**The elastic constant C12, volume per atom and Poisson's ratio of crystals of space group R3c, as calculated**

The table lists elastic constant C12, volume per atom and Poisson's ratio for 11 crystals of space group R3c. I calculated every value with PBE, running VASP 6.6.1.

| crystal | C12 (GPa) | volume per atom (Å³) | Poisson's ratio |
|---|---|---|---|
| LiTaO3 | 50 | 10.8 | 0.220 |
| LiNbO3 | 58 | 10.9 | 0.270 |
| TaAgS3 | 66 | 20.7 | 0.380 |
| NaNbO3 | 67 | 12.3 | 0.314 |
| GaInS3 | 72 | 20.8 | 0.373 |
| MgPbO3 | 91 | 12.6 | 0.268 |
| MgTiO3 | 116 | 10.5 | 0.288 |
| NiBiO3 | 124 | 11.7 | 0.305 |
| HfZnO3 | 127 | 11.9 | 0.297 |
| LuYO3 | 129 | 14.1 | 0.296 |
| ScInO3 | 138 | 12.6 | 0.315 |

GaInS3 has the largest volume per atom in the table, at 20.8 Å³, and MgTiO3 the smallest, at 10.5 Å³. On the whole, the Poisson's ratio rises with the volume per atom in this table. MgPbO3 and NiBiO3 go the other way. The volume per atom is 12.6 Å³ for MgPbO3 and 11.7 Å³ for NiBiO3, so larger for MgPbO3, but the Poisson's ratio of MgPbO3 is lower, 0.268 against 0.305.